Computed maximum shift of a host atom, outward shift of the neighbours and defect formation energy of point defects in crystals that contain nitrogen

The table lists 8 point defects in crystals that contain nitrogen with their maximum shift of a host atom, outward shift of the neighbours and defect formation energy, calculated with PBEsol in GPAW.

```
crystal  crystal structure                                                                defect  max. shift of a host atom (Å)  mean outward shift of neighbours (Å)  defect formation energy (eV)
Na2BrN               P-6m2             Na vacancy (next to 3 Br, 3 N and 3 Na), cell of 31 atoms                           0.64                                  -0.1                          0.25
Cu3N             ReO3 type                                           N vacancy, cell of 31 atoms                           0.11                                  -0.1                          2.32
Si3N4                 P31c                             N vacancy (site 1 of 4), cell of 27 atoms                           0.20                                  -0.1                          3.43
ZnSiN2                 R3m                                          Zn vacancy, cell of 27 atoms                           0.10                                   0.0                          3.60
WN                 WC type   N vacancy, +1% biaxial strain in the (0001) plane, cell of 35 atoms                           0.06                                   0.0                         -0.56
TaNb2N3                R32  Ta vacancy, −1% biaxial strain in the (0001) plane, cell of 23 atoms                           0.12                                   0.1                          3.84
Ca2IN                 R-3m                                           N vacancy, cell of 27 atoms                           0.18                                   0.2                          3.37
B2PN                  P3m1                                     P-on-N antisite, cell of 36 atoms                           0.26                                   0.2                          0.37
```

Knowing the maximum shift of a host atom of a crystal in this table says little about its defect formation energy. The maximum shift of a host atom ranges from 0.06 Å for the N vacancy in WN to 0.64 Å for the Na vacancy in Na2BrN.